For this exercise we took 15 films that contain carbon and calculated their mean nearest-neighbour distance and surface energy with LDA, using VASP. The results are in the table.

```
crystal        crystal structure    film  mean nearest-neighbour distance (Å)  surface energy (J/m²)
BaCO3(001)                  Pnma  13.3 Å                               1.5616                    0.6
LuNi2B2C(100)             I4/mmm   6.8 Å                               1.7994                    2.7
Co2C(001)                   Pnnm   7.1 Å                               1.8299                    3.4
HfSiC2(11-20)               P3m1  10.0 Å                               1.8986                    1.6
SiPbC2(11-20)               P3m1   6.8 Å                               1.9165                    1.3
TaVC2(10-10)                R-3m   4.4 Å                               2.0058                    4.1
TaC(110)             zinc blende   5.0 Å                               2.0200                    2.5
HfTiC2(11-20)               R-3m   6.3 Å                               2.0394                    3.9
TaMoC2(11-20)              P-6m2   7.3 Å                               2.0923                    3.5
HfTaC2(11-20)               R-3m   6.3 Å                               2.0981                    4.0
TaNbC2(110)               P4/mmm   4.4 Å                               2.1192                    2.1
TaNb2CN2(010)               Immm   8.8 Å                               2.1344                    1.6
NbC(001)               rock salt  17.7 Å                               2.1761                    1.8
Zr6CN5(100)                 C2/m  14.5 Å                               2.2164                    2.9
HfC(001)               rock salt   6.9 Å                               2.2359                    2.1
```

Of all the crystals, TaVC2(10-10) had the highest surface energy (4.1 J/m²), while BaCO3(001) had the lowest (0.6 J/m²). We looked for a trend between the mean nearest-neighbour distance and the surface energy and did not find one in this table. HfTaC2(11-20) and TaNbC2(110) had nearly the same mean nearest-neighbour distance (2.0981 Å and 2.1192 Å), but their surface energy differed clearly: 4.0 J/m² against 2.1 J/m².